# Table of maximum gap near the Fermi level, distance to the site's neighbours and substitution energy for bismuth-doped crystals

The table below lists the maximum gap near the Fermi level, distance to the site's neighbours and substitution energy of 8 bismuth-doped crystals, calculated with PBE+D3(BJ) in VASP.

```
crystal	crystal structure	defect	max. gap near the Fermi level (eV)	mean distance to neighbours (Å)	substitution energy (eV)
ZrHf2Se6	P-3m1	Bi-doped, cell of 36 atoms	0.21	2.831	4.12
BaSnF4	P4/nmm	Bi-doped, cell of 24 atoms	2.48	2.334	2.27
WMo3Se7S	P3m1	Bi-doped, cell of 36 atoms	0.27	2.882	2.09
SnS2	CdI2 type	Bi-doped, −2.4% biaxial strain in the (0001) plane, cell of 27 atoms	0.74	2.679	1.54
W3MoTe8	Pmm2	Bi-doped, cell of 24 atoms	0.50	2.859	1.40
PtSnS4	P-3m1	Bi-doped, +2% biaxial strain in the (0001) plane, cell of 24 atoms	0.50	2.715	1.22
Sb2Te2S	R3m	Bi-doped, cell of 35 atoms	0.48	3.129	1.05
Sb2TeSe2	R3m	Bi-doped, cell of 35 atoms	0.27	3.005	0.61
```

A larger maximum gap near the Fermi level mostly goes with a smaller distance to the site's neighbours in this table. An exception: Bi-doped Sb2Te2S has a larger maximum gap near the Fermi level than Bi-doped ZrHf2Se6 (0.48 eV and 0.21 eV), but the distance to the site's neighbours of Bi-doped Sb2Te2S, 3.129 Å, is larger than that of Bi-doped ZrHf2Se6, 2.831 Å. At one end of the distance to the site's neighbours range stands Bi-doped Sb2Te2S with 3.129 Å. At the other end stands Bi-doped BaSnF4 with 2.334 Å. Only neutral defects are considered, and the reference for exchanged atoms is the pure elements.